### Computed values for sheets that contain bromine: mean nearest-neighbour distance, ionisation energy and minimum direct gap

Using LDA as implemented in CP2K 2026.2, the mean nearest-neighbour distance, ionisation energy and minimum direct gap were computed for 12 sheets that contain bromine. The table summarizes these values.

| crystal | form | mean nearest-neighbour distance (Å) | ionisation energy (eV) | minimum direct gap (eV) |
|---|---|---|---|---|
| ZrBrN | 3 layers | 2.318 | 6.71 | 1.7 |
| GaSBr | single layer | 2.429 | 6.48 | 1.5 |
| YBrO | single layer | 2.494 | 7.62 | 4.7 |
| ZnCdBr2Cl2 | single layer | 2.520 | 7.39 | 3.6 |
| SbBrO | single layer | 2.533 | 7.15 | 2.7 |
| BiBrO | single layer | 2.598 | 7.65 | 2.8 |
| ZnCdBr4 | single layer | 2.622 | 7.26 | 3.4 |
| ZnHgBr4 | single layer | 2.625 | 6.88 | 2.2 |
| InBr3 | single layer | 2.669 | 7.43 | 3.0 |
| ZrBr2 | single layer | 2.712 | 4.50 | 0.6 |
| CdBr2 | parallel, Br over Br | 2.757 | 7.40 | 3.1 |
| BiSbBr6 | single layer | 2.809 | 7.03 | 2.7 |

The highest ionisation energy in the table belongs to BiBrO (7.65 eV), while ZrBr2 has the lowest (4.50 eV). The ionisation energy and the minimum direct gap tend to rise together: most crystals with a higher ionisation energy also have a larger minimum direct gap. A case that does not fit is that of BiBrO and ZnCdBr2Cl2. The ionisation energy is 7.65 eV for BiBrO and 7.39 eV for ZnCdBr2Cl2, and the minimum direct gap is 2.8 eV and 3.6 eV, so the crystal with the higher ionisation energy here has the smaller minimum direct gap.